# Maximum atomic spin moment and maximum gap near the Fermi level of point defects in crystals that contain oxygen

The table below lists the maximum atomic spin moment and maximum gap near the Fermi level of 6 point defects in crystals that contain oxygen. All values were calculated with PBEsol in Quantum ESPRESSO.

\begin{tabular}{lrrrr}
\hline
crystal & crystal structure & defect & max. spin moment of an atom (μB) & max. gap near the Fermi level (eV) \\
\hline
KBe2BO3F2 & R32 & H-doped, cell of 36 atoms & 0.062 & 4.98 \\
MgSnO3 & R32 & 25\% Ga & 0.184 & 2.50 \\
ZrHfSiGeO8 & I-4 & Nb-doped, cell of 48 atoms & 0.496 & 3.08 \\
Ga2CdSnO6 & P-3m1 & Ga vacancy, cell of 29 atoms & 0.709 & 0.43 \\
Ba2TiMnO6 & Fm-3m & Ba vacancy, cell of 29 atoms & 1.966 & 0.45 \\
NaNO3 & R-3c & 25\% Si & 0.219 & 2.54 \\
\hline
\end{tabular}

- Of all crystals in the table, H-doped KBe2BO3F2 has the largest maximum gap near the Fermi level, 4.98 eV, while the Ga vacancy in Ga2CdSnO6 has the smallest maximum gap near the Fermi level, 0.43 eV.
- It can be seen that maximum gap near the Fermi level and maximum atomic spin moment mostly run in opposite directions: the crystals with a larger maximum gap near the Fermi level usually have a smaller maximum atomic spin moment.
- The trend does not hold everywhere. Compared with MgSnO3 with 25% Ga, Nb-doped ZrHfSiGeO8 has a larger maximum gap near the Fermi level (3.08 eV against 2.50 eV), but its maximum atomic spin moment is larger (0.496 μB against 0.184 μB).